We calculated the volume per atom, Fermi velocity, formation energy and density of states near the Fermi level of 9 crystals that contain germanium with r2SCAN, running the calculations in the unnamed code. The table gathers the results.

| crystal | structure | volume per atom (Å³) | mean Fermi velocity (×10⁵ m/s) | formation energy (eV/atom) | DOS within 0.2 eV of the Fermi level (states/eV per atom) |
|---|---|---|---|---|---|
| CaGeCO | P3m1 | 17.081 | 1.7 | 0.000 | 0.9 |
| TaVGe | P3m1 | 16.374 | 3.3 | 0.113 | 0.6 |
| HfZn2Ge | P4/mmm | 16.067 | 7.7 | −0.308 | 0.3 |
| TiWGe | R3m | 15.974 | 3.3 | 0.184 | 0.9 |
| TiNbSiGe | Cm | 15.771 | 5.3 | −0.420 | 0.4 |
| CdGeCO | P3m1 | 15.268 | 3.1 | 0.428 | 0.6 |
| LiPd2Ge | Heusler | 13.680 | 7.7 | −0.586 | 0.4 |
| TaGeC2 | R3m | 13.201 | 4.6 | 0.263 | 0.3 |
| GeC | rock salt | 10.242 | 7.1 | 1.251 | 0.4 |

A crystal with a higher density of states near the Fermi level will, more often than not, have a lower Fermi velocity. LiPd2Ge and TaGeC2 run against this tendency. LiPd2Ge has the higher density of states near the Fermi level of the two (0.4 states/eV per atom and 0.3 states/eV per atom), while its Fermi velocity is higher (7.7 ×10⁵ m/s and 4.6 ×10⁵ m/s).